# Distance to the site's neighbours and change in volume per atom for point defects in crystals that contain mercury: calculated values

The table below lists distance to the site's neighbours and change in volume per atom for 7 point defects in crystals that contain mercury, all calculated with PBEsol in VASP.

| crystal | crystal structure | defect | mean distance to neighbours (Å) | change in volume (%) |
|---|---|---|---|---|
| Cd2Hg4Te3S3 | P3m1 | 8.33% Ga | 2.37 | -0.5 |
| CdHgTeS | Cm | 25% Ga, +1.5% biaxial strain in the (11-20) plane | 2.58 | -0.3 |
| Cu2HgSnS4 | I-42m | Cd-doped, cell of 32 atoms | 2.53 | -0.1 |
| HgCdTe2 | Cm | In-doped, cell of 36 atoms | 2.85 | 1.1 |
| Cd2Hg5Te7 | R3m | 20% In | 2.88 | 2.4 |
| HgCdSe2 | Pmn2_1 | 12.5% Bi | 2.81 | 2.9 |
| HgTe | zinc blende | 12.5% Sb | 2.99 | 3.8 |

If you compare crystals two at a time, the one with the larger distance to the site's neighbours mostly also has the larger change in volume per atom. The tendency does not hold for CdHgTeS with 25% Ga and Cd-doped Cu2HgSnS4. The distance to the site's neighbours is 2.58 Å for CdHgTeS with 25% Ga and 2.53 Å for Cd-doped Cu2HgSnS4, while the change in volume per atom is -0.3 % and -0.1 % respectively, so the change in volume per atom of CdHgTeS with 25% Ga is smaller.